### Band gaps for a set of crystals of space group Amm2 that contain oxygen: calculated values

For 11 crystals of space group Amm2 that contain oxygen, the band gaps were calculated with HSE06 using VASP 6.6.1. The results are collected in the following table. The atomic positions and cell parameters were fixed at the result of a preceding relaxation with PBE. Unlike the other columns, the mean atomic mass is derived from the formula alone and was not calculated.

```
crystal    band gap (eV)  mean atomic mass (u)
ScNbGe2O6          4.038                    38
Ba2TiRuO6          0.000                    52
MgTa2SnO8          3.634                    53
BaTi2PbO6          3.872                    54
SrZrO3             4.978                    45
MgNb2SnO8          3.324                    38
RbTaO3             3.745                    63
ZnCdSn2O4          0.623                    60
Ca2ZrTiO6          4.625                    32
BaSrZr2O6          4.714                    50
MgV2SnO8           2.167                    31
```

Of the crystals in the table, SrZrO3 has the largest band gap at 4.978 eV, and Ba2TiRuO6 the smallest at 0.000 eV. The mean atomic mass and the band gap do not appear to be related in any systematic way here. Averaged over the 3 crystals that contain zirconium, the band gap is 4.772 eV. For the others, the average is 2.675 eV. Along the series MgV2SnO8 2.167 eV, MgNb2SnO8 3.324 eV, MgTa2SnO8 3.634 eV, in which a single element is exchanged for the one below it in its group, the band gap becomes larger at each step. Ba2TiRuO6 and MgTa2SnO8 have nearly the same mean atomic mass (52 u and 53 u), yet their band gaps differ clearly, at 0.000 eV and 3.634 eV.